Crystals of space group Pmm2 and their calculated mean nearest-neighbour distance and density

The mean nearest-neighbour distance and density of the 16 crystals of space group Pmm2 in the following table are calculated values, obtained with PBE as implemented in VASP. The column of mean atomic masses is taken from the formulas and does not come from the calculations. Calculations with PBE generally produce volumes somewhat above the measured ones and, as a result, densities somewhat below them.

| crystal | mean nearest-neighbour distance (Å) | density (g/cm³) | mean atomic mass (u) |
|---|---|---|---|
| Cs2Pb2I3Cl3 | 3.13 | 4.3 | 117 |
| Nb2WMo | 2.77 | 11.4 | 116 |
| Ba2ZrTiSe6 | 2.73 | 5.2 | 89 |
| AlGa2InSb4 | 2.72 | 5.0 | 96 |
| Ga2In2Sb3P | 2.66 | 5.2 | 96 |
| ZrCrCu6 | 2.57 | 7.9 | 66 |
| MnFe2Au | 2.56 | 10.8 | 91 |
| Al4CoCu2Pt | 2.55 | 7.6 | 61 |
| Ta3NbS10 | 2.36 | 5.0 | 68 |
| ZrWC2 | 2.23 | 10.4 | 75 |
| KHf2BiO6 | 2.16 | 8.1 | 70 |
| Zr2HfMoO8 | 2.09 | 7.3 | 49 |
| Si3Ge2SnC2 | 2.09 | 4.6 | 47 |
| BaSrTi2O6 | 2.08 | 5.4 | 42 |
| Ti2WMoCN | 2.04 | 8.8 | 67 |
| Zn6B2C3O3 | 1.76 | 5.0 | 36 |

Among the entries, Cs2Pb2I3Cl3 has the largest mean nearest-neighbour distance at 3.13 Å, while Zn6B2C3O3 has the smallest, at 1.76 Å. In general, a higher mean atomic mass goes along with a larger mean nearest-neighbour distance in this set. The tendency does not hold for every pair. ZrWC2 has the higher mean atomic mass (75 u against 66 u for ZrCrCu6), yet its mean nearest-neighbour distance of 2.23 Å is smaller than that of ZrCrCu6, at 2.57 Å.